## Calculated maximum gap near the Fermi level, maximum atomic spin moment and distance to the site's neighbours of point defects in crystals that contain oxygen

The table below lists 8 point defects in crystals that contain oxygen with their maximum gap near the Fermi level, maximum atomic spin moment and distance to the site's neighbours, all calculated with PBEsol in the unnamed code.

```
crystal    crystal structure                                           defect  max. gap near the Fermi level (eV)  max. spin moment of an atom (μB)  mean distance to neighbours (Å)
BaWO4                 I4_1/a                       Cs-doped, cell of 24 atoms                                 4.6                               0.1                            2.915
BaMoO4                I4_1/a                       Na-doped, cell of 24 atoms                                 3.9                               0.1                            2.687
Y2O3                    Ia-3                       Ce-doped, cell of 40 atoms                                 4.0                               0.8                            2.345
Al2O3                   Pbcn                       Ce-doped, cell of 40 atoms                                 4.6                               0.9                            2.286
MgZn2O3                 P3m1                       Ag-doped, cell of 48 atoms                                 0.8                               0.3                            2.187
GdBi2ClO4             P4/mmm  12.5% Sn, −3% biaxial strain in the (001) plane                                 0.4                               6.8                            2.096
SiO2                    C2/c                       Yb-doped, cell of 24 atoms                                 4.8                               0.9                            2.072
TiO2                I4_1/amd                       Ru-doped, cell of 30 atoms                                 0.9                               1.0                            1.959
```

There is a tendency for a larger maximum atomic spin moment to come with a smaller distance to the site's neighbours, with some exceptions. The trend does not hold for Ce-doped Y2O3 and Ag-doped MgZn2O3. The maximum atomic spin moment is 0.8 μB for Ce-doped Y2O3 and 0.3 μB for Ag-doped MgZn2O3, while the distance to the site's neighbours is 2.345 Å for Ce-doped Y2O3, which is larger than the 2.187 Å of Ag-doped MgZn2O3.